**Calculated ionisation energy, electron affinity and minimum direct gap: sheets that contain sulfur**

Each row is one of 9 sheets that contain sulfur, with its ionisation energy, electron affinity and minimum direct gap as calculated with r2SCAN+rVV10 in VASP. One thing to keep in mind is that the structures were relaxed beforehand with a different method, PBE+D3(BJ).

| crystal | form | ionisation energy (eV) | electron affinity (eV) | minimum direct gap (eV) |
|---|---|---|---|---|
| HfSn2S6 | single layer | 7.15 | 5.79 | 1.52 |
| TiSn2S6 | single layer | 6.71 | 5.83 | 1.21 |
| ZrHf2S6 | 2 layers | 6.67 | 5.27 | 1.90 |
| ZrHfS4 | 3 layers | 6.67 | 5.36 | 1.31 |
| ZrSeS | 4 layers | 6.23 | 5.86 | 0.91 |
| Bi2Se2S | parallel, Se over Bi | 5.88 | 5.01 | 0.87 |
| WS2 | parallel, S over S | 5.70 | 3.92 | 2.05 |
| Bi4Te4SeS | single layer | 5.63 | 4.43 | 1.57 |
| MoS2 | turned 180°, S over Mo | 5.63 | 4.30 | 1.87 |

If we look down the minimum direct gap column, WS2 has the largest minimum direct gap, 2.05 eV, while Bi2Se2S has the smallest minimum direct gap, 0.87 eV. As a rough rule in this table, a larger minimum direct gap goes along with a smaller electron affinity, with some exceptions. One exception is HfSn2S6 against Bi2Se2S: HfSn2S6 has the larger minimum direct gap (1.52 eV against 0.87 eV), yet its electron affinity is larger, 5.79 eV against 5.01 eV. The 3 crystals that contain selenium have a mean minimum direct gap of 1.12 eV, and the rest a mean of 1.64 eV.